# Crystals of three elements: Young's modulus, density of states near the Fermi level and Poisson's ratio

This data set contains 10 crystals of three elements. For each, the unnamed code with PBEsol provides the calculated Young's modulus, density of states near the Fermi level and Poisson's ratio.

| crystal | Young's modulus (GPa) | DOS within 0.2 eV of the Fermi level (states/eV per atom) | Poisson's ratio |
|---|---|---|---|
| ZrTiSi (R3m) | 92.62 | 0.452 | 0.354 |
| SrRhAs (P6_3/mmc) | 82.88 | 0.909 | 0.330 |
| Al2NiRu (Heusler) | 240.85 | 0.396 | 0.295 |
| WSiGe (Fdd2) | 263.54 | 0.378 | 0.290 |
| TiTaAl4 (Amm2) | 211.68 | 0.417 | 0.228 |
| NbCo2Mo (Cmmm) | 223.02 | 0.951 | 0.353 |
| CuPtMo6 (Pm-3) | 296.29 | 0.845 | 0.320 |
| Ta2WN3 (Amm2) | 545.97 | 0.349 | 0.258 |
| Ti2CO (R-3m) | 366.66 | 0.411 | 0.247 |
| Ti2CrN3 (Immm) | 445.93 | 0.359 | 0.244 |

NbCo2Mo has the highest density of states near the Fermi level in the table, at 0.951 states/eV per atom, and Ta2WN3 has the lowest, at 0.349 states/eV per atom. The data show a tendency for the Young's modulus to fall as the density of states near the Fermi level rises, so crystals with a higher density of states near the Fermi level mostly show a lower Young's modulus. NbCo2Mo and ZrTiSi run against this tendency: NbCo2Mo has the higher density of states near the Fermi level (0.951 states/eV per atom against 0.452 states/eV per atom), yet its Young's modulus is higher (223.02 GPa against 92.62 GPa). A further exception involves CuPtMo6 and Al2NiRu. CuPtMo6 has the higher density of states near the Fermi level (0.845 states/eV per atom against 0.396 states/eV per atom), but its Young's modulus is higher (296.29 GPa against 240.85 GPa). The mean density of states near the Fermi level is 0.410 states/eV per atom among the 4 crystals that contain titanium and 0.638 states/eV per atom among the others.